The table below lists lattice parameter a and density for 7 crystals with the rock-salt structure, all calculated with PBE+TS in VASP.

\begin{tabular}{lrr}
\hline
crystal & a (Å) & density (g/cm³) \\
\hline
BaS & 6.466 & 4.16 \\
FeO & 4.269 & 6.14 \\
InTe & 6.218 & 6.70 \\
ZrN & 4.546 & 7.44 \\
CdO & 4.745 & 7.99 \\
PbSe & 6.171 & 8.09 \\
HfC & 4.583 & 13.15 \\
\hline
\end{tabular}

There's no obvious connection between lattice parameter a and density in these numbers.